The following table gathers calculated effective hole mass and mean nearest-neighbour distance for 11 single layers. The calculations were performed in VASP 6.6.1 at the rev-vdW-DF2 level.

| crystal | hole mass (mₑ) | mean nearest-neighbour distance (Å) |
|---|---|---|
| SnPbTe2 | 0.091 | 2.97 |
| Ge2Sb4Te5Se3 | 0.396 | 2.90 |
| Ge2Sn2TeS3 | 0.796 | 2.56 |
| GeSe | 0.200 | 2.54 |
| GaInSeS | 0.743 | 2.46 |
| MnPtS4 | 0.632 | 2.35 |
| AgBiP2Se6 | 0.938 | 2.35 |
| SiP | 0.443 | 2.28 |
| SnPS3 | 0.474 | 2.22 |
| MgSnO2 | 1.613 | 2.07 |
| PdSeO3 | 2.039 | 1.80 |

The mean nearest-neighbour distance and the effective hole mass broadly move in opposite directions: where the one is larger, the other is usually smaller. Compare Ge2Sn2TeS3 with SiP: the mean nearest-neighbour distance is larger for Ge2Sn2TeS3 (2.56 Å, against 2.28 Å), whereas the effective hole mass is larger (0.796 mₑ, against 0.443 mₑ). No crystal in the table exceeds SnPbTe2 in mean nearest-neighbour distance (2.97 Å), and none falls below PdSeO3 (1.80 Å).